The table below lists shear modulus and lattice parameter a for 10 crystals with the Heusler structure, all calculated with MACE-MPA-0 in MACE 0.3.16.

\begin{tabular}{lrr}
\hline
crystal & shear modulus (GPa) & a (Å) \\
\hline
CsNa2As & 5.09 & 7.711 \\
AgAuPb2 & 4.58 & 7.328 \\
LuMgZn2 & 37.48 & 6.768 \\
TiNbMo2 & 36.36 & 6.423 \\
InNi2Sn & 15.58 & 6.329 \\
CdCo2Hg & 32.23 & 6.300 \\
TiZn2Pt & 41.15 & 6.176 \\
Al2NiW & 41.04 & 5.997 \\
ZnNi2Ge & 18.99 & 5.826 \\
V2CrFe & 100.57 & 5.785 \\
\hline
\end{tabular}

There is a clear tendency in the table for a higher shear modulus to come with a smaller lattice parameter a. The tendency does not hold for LuMgZn2 compared with ZnNi2Ge. Although the shear modulus of LuMgZn2 is higher, at 37.48 GPa against 18.99 GPa, its lattice parameter a of 6.768 Å is larger than the 5.826 Å of ZnNi2Ge. Of all entries, V2CrFe has the highest shear modulus, at 100.57 GPa, and AgAuPb2 the lowest, at 4.58 GPa.